The table lists the median optical transition energy and reflectance at 589 nm of 6 crystals that contain calcium, calculated with HSE06+BSE in VASP. All calculations start from structures relaxed with HSE06. Mean atomic masses are obtained from the chemical formula, not from the calculations.

| crystal | structure | median optical transition energy (eV) | mean atomic mass (u) | reflectance at 589 nm (%) |
|---|---|---|---|---|
| CaTiO3 | cubic perovskite | 6.05 | 27.19 | 19 |
| CaHF | P4_222 | 7.17 | 20.03 | 9 |
| SrCaTi2O6 | P4/mmm | 6.00 | 31.94 | 18 |
| CaHF | P4/nmm | 7.59 | 20.03 | 9 |
| CaHF | P-43m | 7.51 | 20.03 | 9 |
| Ca4H3F5 | P-43m | 8.07 | 21.53 | 7 |

The reflectance at 589 nm ranges from 7 % for Ca4H3F5 to 19 % for CaTiO3. As a tendency, the median optical transition energy is lower for the crystals with a higher reflectance at 589 nm. CaTiO3 and SrCaTi2O6 run against this tendency. The reflectance at 589 nm is 19 % for CaTiO3 and 18 % for SrCaTi2O6, but the median optical transition energy of CaTiO3, 6.05 eV, is higher than that of SrCaTi2O6, 6.00 eV.